# Computed band gaps of crystals that contain phosphorus

This table gives the band gaps of 9 crystals that contain phosphorus. The values are results of calculations with PBE0 in PySCF. The structures used here come from an earlier relaxation with r2SCAN. The column for mean atomic mass is taken from the formula alone, not from the calculations.

\begin{tabular}{lrrr}
\hline
crystal & structure & band gap (eV) & mean atomic mass (u) \\
\hline
AlInP2 & Pmn2\_1 & 2.956 & 50.9 \\
Al3As2P & I-4m2 & 2.896 & 43.6 \\
Al3InP4 & Amm2 & 2.830 & 40.0 \\
BP & wurtzite & 2.494 & 20.9 \\
AlBP2 & Pmn2\_1 & 2.033 & 24.9 \\
ZnSnAsP & Cc & 1.748 & 72.5 \\
Ga4SbAsP2 & P-42m & 1.572 & 67.2 \\
AlIn3Sb2P2 & Amm2 & 1.298 & 84.6 \\
In4SbAsP2 & P-42m & 0.955 & 89.7 \\
\hline
\end{tabular}

Crystals with a higher mean atomic mass tend to have a smaller band gap. The rule is not strict. Not every pair follows this. AlInP2 has a mean atomic mass of 50.9 u, and BP one of 20.9 u. The band gap of AlInP2 is larger, however, at 2.956 eV compared with 2.494 eV. Al3As2P and AlBP2 also run against the tendency. With 43.6 u, the mean atomic mass of Al3As2P is higher than the 24.9 u of AlBP2. The band gap of Al3As2P, at 2.896 eV, is larger than that of AlBP2, at 2.033 eV. On average, the band gap is 1.275 eV for the 3 crystals that contain antimony, and 2.493 eV for the rest.